Tabulated formation energy and volume per atom of crystals of four elements

Listed below are 11 crystals of four elements together with their formation energy and volume per atom. These values were obtained from PET-OMAD-S calculations in UPET 0.3.1. The mean atomic mass listed in the table is obtained from the formula and not from the calculations.

| crystal | structure | mean atomic mass (u) | formation energy (eV/atom) | volume per atom (Å³) |
|---|---|---|---|---|
| AuHgTeI | Pmma | 163 | -0.12 | 32.2 |
| Al3In3Sb5As | Pm | 92 | -0.11 | 30.5 |
| Al3In3Sb5N | Pm | 87 | -0.03 | 27.3 |
| MgSnSeS | R3m | 64 | -0.86 | 22.1 |
| Mg4SbBr2N | I-4m2 | 49 | -0.73 | 20.8 |
| Zn3Be2TeS4 | R3m | 47 | -0.74 | 18.8 |
| Sc3GaIn2N6 | R3 | 43 | -0.98 | 14.0 |
| ScGa2In3N6 | P3m1 | 51 | -0.44 | 13.9 |
| YSc2In3N6 | C2/m | 51 | -0.87 | 12.4 |
| Ta2ZnCd3N6 | C2/m | 71 | -0.28 | 12.0 |
| Sc3AlIn2N6 | C2/m | 40 | -1.11 | 11.2 |

At -0.03 eV/atom, the formation energy of Al3In3Sb5N is the highest in this set. That of Sc3AlIn2N6, at -1.11 eV/atom, is the lowest. A tendency is apparent: where the mean atomic mass is higher, the formation energy is usually higher as well. The tendency is not followed by AuHgTeI and Al3In3Sb5N. Here AuHgTeI has the higher mean atomic mass, 163 u compared with 87 u, while its formation energy of -0.12 eV/atom is lower than the value of -0.03 eV/atom for Al3In3Sb5N.